Listed here are the electron affinity, minimum direct gap and ionisation energy of 10 films that contain gallium. Each value was computed with r2SCAN in VASP 6.6.1. Before these calculations, all crystal structures had been relaxed with LDA.

```
crystal             crystal structure                    film  electron affinity (eV)  minimum direct gap (eV)  ionisation energy (eV)
Y2Ga5In3N10(11-20)                  –   8 Å, Y at the surface                    2.13                      1.6                     3.7
AlGa4As3P2(11-20)                 R3m                   3.9 Å                    3.64                      2.2                     5.6
AlGa2Sb3(11-20)                  P3m1                   4.3 Å                    3.72                      1.6                     5.1
GaIn2AsP2(010)                   Imm2                  18.3 Å                    3.83                      1.3                     5.2
Ga2S3(110)                       Imm2                  13.7 Å                    3.90                      2.9                     6.7
AlGa4As5(010)                      Cm                   8.0 Å                    4.02                      1.5                     5.3
GaInN2(11-20)                       –  8 Å, In at the surface                    4.37                      1.1                     5.5
GaAl3As4(010)                      Cm                   6.0 Å                    4.45                      1.3                     5.7
GaTlSe2(100)                   I4/mcm                   3.9 Å                    4.46                      1.2                     5.7
GaAlAs2(010)                       Cm                   6.0 Å                    4.46                      1.2                     5.6
```

Of these crystals, Ga2S3(110) has the largest minimum direct gap, at 2.9 eV. GaInN2(11-20) has the smallest minimum direct gap, at 1.1 eV. A larger minimum direct gap goes with a smaller electron affinity in most cases here. Ga2S3(110) and Y2Ga5In3N10(11-20) go against this. The minimum direct gap of Ga2S3(110) is larger, 2.9 eV against 1.6 eV. Yet its electron affinity is larger, 3.90 eV against 2.13 eV.